**Computed density, formation energy and volume per atom of selected crystals of space group Pm**

Listed here are the density, formation energy and volume per atom of 11 crystals of space group Pm, as obtained from PBEsol calculations run in VASP. The mean atomic mass in the table is not a result of the calculations. It follows directly from the formula. These calculations say nothing about whether all of the crystals can be made, and several of them exist only on paper.

```
crystal,mean atomic mass (u),density (g/cm³),formation energy (eV/atom),volume per atom (Å³)
Al3GaSb4,80,4.5,-0.1018,29.126
SiGeSnPb,107,6.1,0.2528,29.010
In5AgAu4,147,11.6,-0.1366,21.007
Au3Pd5Sn8,130,10.4,-0.4238,20.621
GaInSb2N4,61,6.1,0.2124,16.358
ZnSnO2,54,6.0,-1.2124,14.882
AlIn2PN4,43,5.1,-0.3905,13.879
ZnHgSi2B4C2,39,5.0,0.4256,12.934
Zn3Ni4Si3,52,6.8,-0.4243,12.549
YAl2GaN4,34,4.5,-1.1722,12.367
LiNbAlBiO6,43,6.1,-2.3955,11.762
```

In most cases, the crystals with a higher mean atomic mass are also those with a larger volume per atom. Compare In5AgAu4 with Al3GaSb4. The mean atomic mass of In5AgAu4 is higher (147 u against 80 u), while its volume per atom is smaller (21.007 Å³ against 29.126 Å³), contrary to the tendency. Of the crystals in the table, Al3GaSb4 has the largest volume per atom (29.126 Å³) and LiNbAlBiO6 the smallest (11.762 Å³). Averaged over the 3 crystals that contain zinc, the volume per atom is 13.455 Å³. The remaining crystals give a mean of 19.266 Å³.